## Band gaps in a set of crystals of four elements

The following table gives the band gaps for 14 crystals of four elements. The values are results of PBEsol calculations run in PySCF. All calculations used structures that had previously been relaxed with PBE. The mean atomic mass in the table is not a calculated result but follows directly from the chemical formula.

```
crystal              band gap (eV)  mean atomic mass (u)
Si3Ge3Sn2C2 (P3m1)           0.000                  56.4
LaAgTeO (P3m1)               0.000                  97.6
In3Cu2Ag2Sn (Pmm2)           0.000                 100.8
AlRu3W3Si2 (P-62m)           0.000                 104.2
Hg2PbSeS2 (P3m1)             0.222                 125.2
Ge3SnTe2Se2 (Pm)             0.274                  93.7
ZnCdTeSe (Pmm2)              0.336                  96.1
AlBSbAs (R3m)                0.624                  58.6
Cs2Sn2Br3Cl3 (P4mm)          0.661                  84.9
HfTiPb2O6 (Pmm2)             2.328                  73.7
La2YScO6 (P3m1)              3.242                  50.8
La2LuYO6 (P3m1)              3.428                  63.8
Sr2TaAlO6 (Fm-3m)            3.539                  47.9
SrCaZr2O6 (I-42m)            3.689                  40.6
```

In general, the mean atomic mass is lower where the band gap is larger. A counterexample is provided by ZnCdTeSe and Si3Ge3Sn2C2. The former has the larger band gap, 0.336 eV as opposed to 0.000 eV, but the higher mean atomic mass, 96.1 u as opposed to 56.4 u. The comparison between Hg2PbSeS2 and LaAgTeO yields an additional exception, since Hg2PbSeS2 combines the larger band gap (0.222 eV versus 0.000 eV) with a mean atomic mass that is higher than that of LaAgTeO (125.2 u versus 97.6 u). A comparison of group means shows that the 6 crystals that contain oxygen average 2.704 eV in band gap, and the others 0.265 eV.